Here we have 11 crystals that contain platinum, and the table gives their bulk modulus, shear modulus and formation energy as we calculate them with PET-OMat-S in UPET.

| crystal | bulk modulus (GPa) | shear modulus (GPa) | formation energy (eV/atom) |
|---|---|---|---|
| Ca2ZnPt (Amm2) | 44.18 | 21 | -0.6625 |
| TaNbPt6 (P4/mmm) | 258.49 | 73 | -0.5586 |
| Ni6PtIrSi8 (Pm) | 171.40 | 70 | -0.5251 |
| NiPd2PtSi3Ge (Pm) | 145.74 | 55 | -0.5038 |
| GaInPt (half-Heusler) | 85.10 | 21 | -0.4805 |
| TaAl2Pt (I4/mmm) | 164.10 | 21 | -0.3109 |
| Pt2Bi3 (P6_3/mmc) | 89.19 | 20 | -0.2257 |
| Mn3Ni8Pt (P4/mmm) | 168.86 | 92 | -0.1615 |
| Cu6PdPt (Fm-3m) | 163.66 | 58 | -0.1316 |
| Co2Ni5Pt (I4/mmm) | 189.74 | 97 | -0.0134 |
| KPtS6I (P-31c) | 19.06 | 8 | 0.0841 |

Bulk modulus goes up and down with no clear relation to formation energy in these crystals.